**Table: band gap, surface energy and mean nearest-neighbour distance of films that contain nitrogen**

Below are 8 films that contain nitrogen. For each one, the table gives band gap, surface energy and mean nearest-neighbour distance. The values come from r2SCAN calculations in the unnamed code.

```
crystal	crystal structure	film	band gap (eV)	surface energy (J/m²)	mean nearest-neighbour distance (Å)
Ba3ZnN2O(110)	P4/mmm	8.6 Å	0.8	0.43	2.2665
YSc2In2N5(100)	C2/m	18.7 Å	0.0	2.40	2.2225
HfN(001)	rock salt	6.8 Å	0.0	1.63	2.1983
Ti2AlN(11-20)	P6_3/mmc	7.5 Å	0.0	2.40	2.1942
Hf3N2(11-20)	R-3m	6.4 Å	0.0	2.69	2.1346
InN(10-10)	wurtzite	9.3 Å	0.5	1.43	2.0963
TiN(110)	rock salt	17.8 Å	0.0	2.96	2.0710
Ti2N(101)	rutile	7.7 Å	0.0	2.74	2.0259
```

- Sort the crystals by surface energy. The mean nearest-neighbour distance then mostly falls along the list. So a higher surface energy tends to go with a smaller mean nearest-neighbour distance.
- The tendency does not hold for YSc2In2N5(100) and InN(10-10). The surface energy is 2.40 J/m² for YSc2In2N5(100) and 1.43 J/m² for InN(10-10). The mean nearest-neighbour distance is 2.2225 Å for YSc2In2N5(100) and 2.0963 Å for InN(10-10), so larger for YSc2In2N5(100).
- The mean nearest-neighbour distance ranges from 2.0259 Å for Ti2N(101) to 2.2665 Å for Ba3ZnN2O(110).